**Minimum direct gaps of crystals of space group C2/m that contain sulfur**

I calculated the minimum direct gaps of 7 crystals of space group C2/m that contain sulfur with PBEsol, running VASP 6.6.1, and set out the values in the table below. Note that only the mean atomic mass is not calculated here: it is determined by the formula.

\begin{tabular}{lrr}
\hline
crystal & minimum direct gap (eV) & mean atomic mass (u) \\
\hline
Pb10SeS9 & 0.18 & 121.98 \\
Pb7Se2S5 & 0.19 & 126.33 \\
Pb4TeSeS2 & 0.33 & 137.44 \\
NaTlSb2S4 & 0.67 & 74.89 \\
Na2In3AgS6 & 0.84 & 57.56 \\
Sr2Sb2S3O2 & 1.08 & 60.77 \\
Rb2GeS3 & 2.27 & 56.62 \\
\hline
\end{tabular}

No crystal in the table exceeds Rb2GeS3 in minimum direct gap (2.27 eV), and none falls below Pb10SeS9 (0.18 eV). I find that mean atomic mass and minimum direct gap tend to move in opposite directions: where the mean atomic mass is higher, the minimum direct gap is usually smaller. A counterexample: Pb4TeSeS2 (mean atomic mass 137.44 u, minimum direct gap 0.33 eV) and Pb10SeS9 (mean atomic mass 121.98 u, minimum direct gap 0.18 eV). The mean atomic mass of Pb4TeSeS2 is higher, yet its minimum direct gap is larger. I find Na2In3AgS6 and Rb2GeS3 almost equal in mean atomic mass (57.56 u and 56.62 u), yet far apart in minimum direct gap (0.84 eV and 2.27 eV). If I take only the 3 crystals that contain lead, the mean minimum direct gap comes to 0.23 eV. The remaining crystals give a mean of 1.22 eV.